# Reading a table of shear modulus, elastic constant C44 and minimum optical phonon frequency for crystals of three elements

Here we look at 9 crystals of three elements. For each one, the shear modulus, elastic constant C44 and minimum optical phonon frequency were computed with MACE-MPA-0, using MACE, and the results are collected in the table.

```
crystal	structure	shear modulus (GPa)	C44 (GPa)	min. optical phonon at Γ (cm⁻¹)
MgCd4O5	R3m	21	16.25	31
Ba3GaO	Pm-3m	17	16.76	23
Cd6SeS5	P-3m1	30	30.67	36
TaSi2C3	P3m1	77	57.25	52
SrZrO3	cubic perovskite	88	71.38	-82
TiCrCo4	F-43m	76	87.41	66
Fe2CoGe	F-43m	79	125.43	205
Hf4MoN5	R-3m	112	139.65	71
WSiGe	P4mm	156	148.51	70
```

In this table, minimum optical phonon frequency and elastic constant C44 tend to move in the same direction, with a higher minimum optical phonon frequency in most cases pairing with a higher elastic constant C44. MgCd4O5 and SrZrO3 run against this tendency. MgCd4O5 has the higher minimum optical phonon frequency of the two (31 cm⁻¹ and -82 cm⁻¹), while its elastic constant C44 is lower (16.25 GPa and 71.38 GPa). The same kind of deviation appears for Fe2CoGe and WSiGe. Although Fe2CoGe has the higher minimum optical phonon frequency of the two (205 cm⁻¹ versus 70 cm⁻¹), its elastic constant C44 is lower: 125.43 GPa for Fe2CoGe and 148.51 GPa for WSiGe. Of all the crystals listed, Fe2CoGe has the highest minimum optical phonon frequency and SrZrO3 the lowest minimum optical phonon frequency, with 205 cm⁻¹ and -82 cm⁻¹.

Newcomers are often puzzled by negative phonon frequencies in tables like this one. By convention, a negative entry marks an imaginary frequency, and an imaginary frequency tells us the structure cannot be stable in this form.